The table holds Debye temperature, bulk modulus and band gap for 9 crystals that contain magnesium. The values come from LDA calculations run in SIESTA.

| crystal | structure | elastic Debye temperature (K) | bulk modulus (GPa) | band gap (eV) |
|---|---|---|---|---|
| MgZnAsI | P3m1 | 126 | 31.6 | 0.5 |
| MgAu3 | Cu3Au type | 193 | 144.5 | 0.0 |
| MgHgS2 | P6_3mc | 204 | 61.8 | 0.9 |
| KMgHBr2 | Pmmm | 285 | 34.3 | 3.9 |
| MgCd2F6 | P-3m1 | 360 | 125.5 | 3.4 |
| RbMgF3 | cubic perovskite | 504 | 89.1 | 7.4 |
| Mg4HfSiO8 | F-43m | 604 | 167.2 | 4.4 |
| Mg3ZnO4 | Cmmm | 808 | 172.1 | 3.6 |
| MgO | rock salt | 959 | 161.0 | 4.8 |

The largest band gap in the table belongs to RbMgF3 (7.4 eV), the smallest to MgAu3 (0.0 eV). Where the Debye temperature is higher, the band gap is mostly larger too. The tendency fails for Mg3ZnO4 and RbMgF3. Although Mg3ZnO4 has the higher Debye temperature (808 K against 504 K), its band gap is smaller (3.6 eV against 7.4 eV). Whether each of these crystals can be made is not shown by such calculations. Some of them exist only on paper.